This table collects calculated band gap and formation energy for 18 crystals of space group Cmc2_1 that contain nitrogen, obtained with r2SCAN as implemented in VASP. Unlike the other columns, the mean atomic mass follows from the formula alone and was not calculated.

| crystal | mean atomic mass (u) | band gap (eV) | formation energy (eV/atom) |
|---|---|---|---|
| ZrWMoN3 | 68.8 | 0.00 | -0.8079 |
| Ga3As2N | 62.2 | 1.12 | -0.3962 |
| Ta2CN | 97.0 | 0.00 | -0.8435 |
| Hf3N2O3 | 76.4 | 3.76 | -3.0198 |
| Ge3N2O3 | 36.7 | 1.95 | -0.9183 |
| ZrW2N3 | 83.5 | 0.00 | -0.7166 |
| Sc2GaN3 | 33.6 | 1.41 | -1.5015 |
| TaNbN2 | 75.5 | 0.00 | -1.3679 |
| AlGa2N3 | 34.7 | 3.18 | -1.0164 |
| Al3As2N | 40.8 | 1.98 | -0.8281 |
| LiSi2N3 | 17.5 | 5.74 | -1.3730 |
| Si2N2O | 20.0 | 5.63 | -1.8764 |
| WMo2N3 | 69.6 | 0.00 | -0.4355 |
| ZrMo2N3 | 54.2 | 0.00 | -0.8993 |
| Ti2N2O | 27.9 | 2.42 | -2.0711 |
| B3P2N | 18.1 | 0.94 | -0.3659 |
| ScIn2N3 | 52.8 | 1.90 | -0.7193 |
| Zr3N2O3 | 43.7 | 3.23 | -2.8992 |

There is a tendency for the formation energy to be lower where the band gap is larger. For ScIn2N3 and TaNbN2, the tendency is reversed. Although ScIn2N3 has the larger band gap (1.90 eV against 0.00 eV), its formation energy of -0.7193 eV/atom is higher than that of TaNbN2, -1.3679 eV/atom. Of all entries, B3P2N has the highest formation energy (-0.3659 eV/atom) and Hf3N2O3 the lowest (-3.0198 eV/atom). A mean formation energy of -2.1570 eV/atom holds for the 5 crystals that contain oxygen, against -0.8670 eV/atom for all others.